Minimum optical phonon frequency, density, minimum direct gap and maximum zone-centre phonon frequency without LO shift of crystals of three elements

Table entries give the minimum optical phonon frequency, density, minimum direct gap and maximum zone-centre phonon frequency without LO shift for 7 crystals of three elements. These values come from PBEsol calculations carried out in VASP.

| crystal | structure | min. optical phonon at Γ (cm⁻¹) | density (g/cm³) | minimum direct gap (eV) | max. phonon at Γ, no LO shift (cm⁻¹) |
|---|---|---|---|---|---|
| MgSnO3 | R32 | 193.9 | 5.6 | 2.35 | 636.3 |
| Ag3IBr2 | P-6m2 | -26.4 | 6.8 | 0.22 | 140.8 |
| HfTiSe4 | I4_1/amd | -30.0 | 6.0 | 0.85 | 366.2 |
| ZnCd3Te4 | P-43m | 34.9 | 5.8 | 0.75 | 166.2 |
| CaZrN2 | R-3m | 145.8 | 5.1 | 0.98 | 602.8 |
| TiSnO3 | Amm2 | -54.3 | 5.7 | 1.86 | 620.7 |
| CsInS2 | R-3m | 56.2 | 4.9 | 1.96 | 276.7 |

The density ranges from 4.9 g/cm³ for CsInS2 to 6.8 g/cm³ for Ag3IBr2. In general, the minimum direct gap falls as the density rises, though not in every case. The tendency does not hold for MgSnO3 and CaZrN2. Of the two, MgSnO3 has the higher density, at 5.6 g/cm³ compared with 5.1 g/cm³. Its minimum direct gap, however, is larger: 2.35 eV compared with 0.98 eV.

In this table, an imaginary frequency is written as a negative one. Any negative entry therefore signals an instability of the structure in this form.